## Computed density, maximum zone-centre phonon frequency without LO shift and mean nearest-neighbour distance of crystals of three elements

I computed density, maximum zone-centre phonon frequency without LO shift and mean nearest-neighbour distance for 7 crystals of three elements with r2SCAN, using the unnamed code. The results are in the table. I took the mean atomic mass from the formula, not from the calculations.

| crystal | structure | density (g/cm³) | mean atomic mass (u) | max. phonon at Γ, no LO shift (cm⁻¹) | mean nearest-neighbour distance (Å) |
|---|---|---|---|---|---|
| AlGaBi2 | P-4m2 | 6.634 | 128.7 | 293.4 | 2.75 |
| Cs5AgTe3 | P-62m | 3.869 | 128.4 | 121.0 | 3.36 |
| CdPbS2 | P4/mmm | 6.767 | 95.9 | 179.2 | 2.86 |
| KBiS2 | R-3m | 4.751 | 78.0 | 254.3 | 2.94 |
| WSnO5 | Pm | 6.718 | 54.6 | 897.6 | 1.88 |
| GaInO3 | Cm | 6.384 | 46.5 | 756.6 | 1.94 |
| YGa2N3 | Cmcm | 6.495 | 45.1 | 756.0 | 2.01 |

The maximum zone-centre phonon frequency without LO shift is highest for WSnO5, with 897.6 cm⁻¹, and lowest for Cs5AgTe3, with 121.0 cm⁻¹. Crystals with a higher maximum zone-centre phonon frequency without LO shift mostly have a smaller mean nearest-neighbour distance. Compare KBiS2 and CdPbS2. The maximum zone-centre phonon frequency without LO shift of KBiS2 is higher (254.3 cm⁻¹ against 179.2 cm⁻¹), but its mean nearest-neighbour distance, 2.94 Å, is larger than that of CdPbS2, 2.86 Å.